### Crystals of space group P4/nmm that contain oxygen and their calculated formation energy and band gap

For 7 crystals of space group P4/nmm that contain oxygen, the formation energy and band gap were obtained from r2SCAN calculations carried out in GPAW 26.7.0, and the results are compiled below. The mean atomic mass is not a calculated result but follows directly from the chemical formula.

| crystal | formation energy (eV/atom) | mean atomic mass (u) | band gap (eV) |
|---|---|---|---|
| YClO | -3.450 | 46.79 | 5.61 |
| KLaTiO4 | -3.254 | 41.41 | 2.91 |
| BaNaHfBiO6 | -2.419 | 64.38 | 2.14 |
| BaNaZrBiO6 | -2.413 | 55.65 | 2.08 |
| CuBiSeO | -0.717 | 91.87 | 0.55 |
| WMoO6 | -2.179 | 46.97 | 0.46 |
| CrWAsO | -0.848 | 81.69 | 0.00 |

Crystals with a larger band gap tend to show a lower formation energy. An exception is provided by CuBiSeO and WMoO6: CuBiSeO has the larger band gap (0.55 eV against 0.46 eV), yet its formation energy is higher (-0.717 eV/atom against -2.179 eV/atom). The largest band gap is found for YClO (5.61 eV), the smallest for CrWAsO (0.00 eV).